## Table of minimum direct gaps for crystals that contain sulfur

Below are the minimum direct gaps of 7 crystals that contain sulfur. The values come from PW91 calculations done in Quantum ESPRESSO, not from measurement. The crystal structures were relaxed beforehand with PBE, a different method from the one used for these values. The mean atomic mass is not a result of the calculations. It follows directly from the formula.

| crystal | structure | minimum direct gap (eV) | mean atomic mass (u) |
|---|---|---|---|
| Cd5TeSe2S2 | I-4m2 | 0.36 | 91 |
| Zn5Cd5Se8S2 | Cm | 0.59 | 79 |
| Pb4Te2SeS | P2/m | 0.61 | 149 |
| Zn5TeSe2S2 | I-4m2 | 0.97 | 68 |
| Zn3TeS2 | I-4m2 | 1.03 | 65 |
| MgZn4Se2S3 | R3m | 1.40 | 54 |
| Mg3TeSeS | P3m1 | 1.42 | 52 |

At the top of the range in minimum direct gap sits Mg3TeSeS with 1.42 eV, and at the bottom Cd5TeSe2S2 with 0.36 eV. As a rule, the minimum direct gap tends to be smaller where the mean atomic mass is higher. An example that does not fit is Pb4Te2SeS, whose mean atomic mass (149 u) is higher than that of Cd5TeSe2S2 (91 u), although its minimum direct gap (0.61 eV) is larger than that of Cd5TeSe2S2 (0.36 eV).